Calculated mean nearest-neighbour distance and transverse speed of sound, crystals of space group Pmm2 that contain phosphorus

I computed mean nearest-neighbour distance and transverse speed of sound for 8 crystals of space group Pmm2 that contain phosphorus with LDA, using CP2K. The results are in the table.

| crystal | mean nearest-neighbour distance (Å) | transverse speed of sound (km/s) |
|---|---|---|
| Al2In2SbAsP2 | 2.47 | 2.8 |
| In3BAs2P2 | 2.30 | 2.4 |
| GaInAsP | 2.43 | 2.7 |
| Al3BAs2P2 | 2.27 | 4.0 |
| AlInAsP | 2.43 | 2.9 |
| In4Sb3P | 2.67 | 2.1 |
| B4SbAsP2 | 2.01 | 5.3 |
| Al4SbAsP2 | 2.41 | 3.5 |

Crystals with a larger mean nearest-neighbour distance mostly have a lower transverse speed of sound. Compare AlInAsP and In3BAs2P2. The mean nearest-neighbour distance of AlInAsP is larger (2.43 Å against 2.30 Å), but its transverse speed of sound, 2.9 km/s, is higher than that of In3BAs2P2, 2.4 km/s. The transverse speed of sound is highest for B4SbAsP2, with 5.3 km/s, and lowest for In4Sb3P, with 2.1 km/s.